Results for crystals that contain silicon: mean nearest-neighbour distances

Using Quantum ESPRESSO 7.5 with LDA, I calculated the mean nearest-neighbour distances of 9 crystals that contain silicon, as listed below. Unlike the other columns, the mean atomic mass came from the formula alone.

| crystal | structure | mean nearest-neighbour distance (Å) | mean atomic mass (u) |
|---|---|---|---|
| LaTiSi2 | Pmn2_1 | 2.5921 | 60.74 |
| ZrSi | Pnma | 2.5680 | 59.65 |
| TiSi2 | fluorite | 2.5231 | 34.68 |
| Zr5Si2C3 | R-3m | 2.3786 | 54.83 |
| Ni4Si5Ge3 | P-43m | 2.3464 | 49.42 |
| Si3C | P-3m1 | 2.0665 | 24.07 |
| CaGaSiH | P3m1 | 2.0461 | 34.72 |
| TiNb2SiC4 | P3m1 | 1.9767 | 38.73 |
| Mg2TiSiO6 | R3 | 1.8410 | 22.06 |

Crystals with a larger mean nearest-neighbour distance mostly had a higher mean atomic mass as well. This did not hold for TiSi2 compared with Ni4Si5Ge3. With a larger mean nearest-neighbour distance of 2.5231 Å against 2.3464 Å, TiSi2 still had a lower mean atomic mass, 34.68 u against 49.42 u. I found a further exception in Si3C compared with TiNb2SiC4. The mean nearest-neighbour distance of Si3C was larger (2.0665 Å vs. 1.9767 Å), but the mean atomic mass of Si3C was lower (24.07 u vs. 38.73 u). The smallest mean nearest-neighbour distance belonged to Mg2TiSiO6 (1.8410 Å) and the largest mean nearest-neighbour distance to LaTiSi2 (2.5921 Å).